For 8 point defects in crystals that contain copper, the substitution energy and change in volume per atom were calculated with PET-MAD-S 1.6+D3(BJ) in UPET and are given in the table.

| crystal | crystal structure | defect | substitution energy (eV) | change in volume (%) |
|---|---|---|---|---|
| Cu2ZnSnS4 | I-4 | Pb-doped, cell of 32 atoms | 1.4 | 4.722 |
| GaInCu2Se4 | I-4 | Sn-doped, cell of 32 atoms | 1.3 | 1.784 |
| GaCuTe2 | I-42d | Pb-doped, cell of 32 atoms | 1.2 | 2.604 |
| CdCu2SnSe4 | I-42m | As-doped, cell of 32 atoms | 1.1 | -0.261 |
| Cu3PSe4 | I-42m | As-doped, cell of 32 atoms | 0.2 | 1.176 |
| InCuTe2 | I-42d | Ag-doped, cell of 32 atoms | 0.1 | 1.471 |
| GaCuSe2 | I-42d | Zn-doped, cell of 40 atoms | -0.5 | 0.648 |
| CuAuO | Cmme | Zn-doped, cell of 24 atoms | -1.3 | -1.809 |

The substitution energy ranges from -1.3 eV for Zn-doped CuAuO to 1.4 eV for Pb-doped Cu2ZnSnS4. The change in volume per atom and the substitution energy tend to rise together across the table. An exception appears when Ag-doped InCuTe2 is compared with As-doped CdCu2SnSe4. With a change in volume per atom of 1.471 % against -0.261 %, Ag-doped InCuTe2 has the larger change in volume per atom, while its substitution energy (0.1 eV) is lower than that of As-doped CdCu2SnSe4 (1.1 eV).